Calculated longitudinal speed of sound, minimum optical phonon frequency, elastic constant C12 and Poisson's ratio of crystals that contain silver

The longitudinal speed of sound, minimum optical phonon frequency, elastic constant C12 and Poisson's ratio reported here for 8 crystals that contain silver are calculated values. I obtained them with LDA, as implemented in CP2K 2026.2, and list them in the table.

```
crystal      structure  longitudinal speed of sound (km/s)  min. optical phonon at Γ (cm⁻¹)  C12 (GPa)  Poisson's ratio
YInAg2S4           I-4                                4.06                            25.97         60           0.4364
AlGaAg2S4          I-4                                4.94                            35.51         72           0.3703
YInAg2Se4          I-4                                3.50                            19.26         54           0.4393
TlAgSe2          I-42d                                3.23                            28.64         50           0.3852
ZnCuAgGeS4         I-4                                5.11                            59.65         72           0.3427
AlCuAg            P3m1                                4.88                            86.38        108           0.3587
Ag3Hg       Cu3Au type                                3.62                            92.52        115           0.3873
AlGaAg2Se4         I-4                                4.13                            28.13         60           0.3622
```

I observe a general tendency for the minimum optical phonon frequency to be higher in crystals whose elastic constant C12 is higher, with some exceptions. An exception is YInAg2S4: its elastic constant C12 of 60 GPa is higher than that of TlAgSe2 (50 GPa), but its minimum optical phonon frequency is lower, 25.97 cm⁻¹ compared with 28.64 cm⁻¹. The mean minimum optical phonon frequency is 25.34 cm⁻¹ among the 3 crystals that contain selenium and 60.01 cm⁻¹ among those that do not. At 92.52 cm⁻¹, the minimum optical phonon frequency of Ag3Hg is the highest in the table. The lowest minimum optical phonon frequency, 19.26 cm⁻¹, belongs to YInAg2Se4.